Here are the c-axis product of resistivity and mean free path, mean nearest-neighbour distance, c-axis Drude plasma energy and elastic constant C11 I calculated for 11 crystals that contain silver, using PBEsol as implemented in the unnamed code.

| crystal | structure | c-axis product of resistivity and mean free path (×10⁻¹⁶ Ω m²) | mean nearest-neighbour distance (Å) | c-axis Drude plasma energy (eV) | C11 (GPa) |
|---|---|---|---|---|---|
| AgAu2Sn | P-6m2 | 9.669 | 2.7533 | 6.482 | 88 |
| In4NiAg | P4/mmm | 12.513 | 2.6922 | 6.362 | 114 |
| InCuAg2 | I4/mmm | 8.752 | 2.8339 | 8.614 | 119 |
| Sc2GaAg | P4/mmm | 11.834 | 2.9058 | 4.244 | 161 |
| In2Ni3Ag | P6/mmm | 7.071 | 2.5836 | 6.435 | 172 |
| Ti2AlAg | P3m1 | 100.816 | 2.7553 | 1.093 | 190 |
| AgMo3 | P4/mmm | 14.405 | 2.7079 | 3.628 | 258 |
| Cu2AgPt | I4/mmm | 8.541 | 2.6218 | 7.104 | 259 |
| TiAgPt2 | P-6m2 | 35.118 | 2.7035 | 2.590 | 270 |
| Ag2PtIr | P4/mmm | 15.290 | 2.7068 | 4.109 | 332 |
| AgIr2W | P4/mmm | 8.464 | 2.7050 | 5.895 | 461 |

The c-axis product of resistivity and mean free path tends to move opposite to the c-axis Drude plasma energy, in the sense that crystals whose c-axis Drude plasma energy is higher mostly have a smaller c-axis product of resistivity and mean free path. Not every pair fits, though. AgAu2Sn has a c-axis Drude plasma energy of 6.482 eV and AgIr2W one of 5.895 eV, so AgAu2Sn is the one with the higher c-axis Drude plasma energy, and still its c-axis product of resistivity and mean free path of 9.669 ×10⁻¹⁶ Ω m² is larger than the 8.464 ×10⁻¹⁶ Ω m² of AgIr2W. The largest c-axis product of resistivity and mean free path belongs to Ti2AlAg and the smallest c-axis product of resistivity and mean free path belongs to In2Ni3Ag, with values of 100.816 ×10⁻¹⁶ Ω m² and 7.071 ×10⁻¹⁶ Ω m².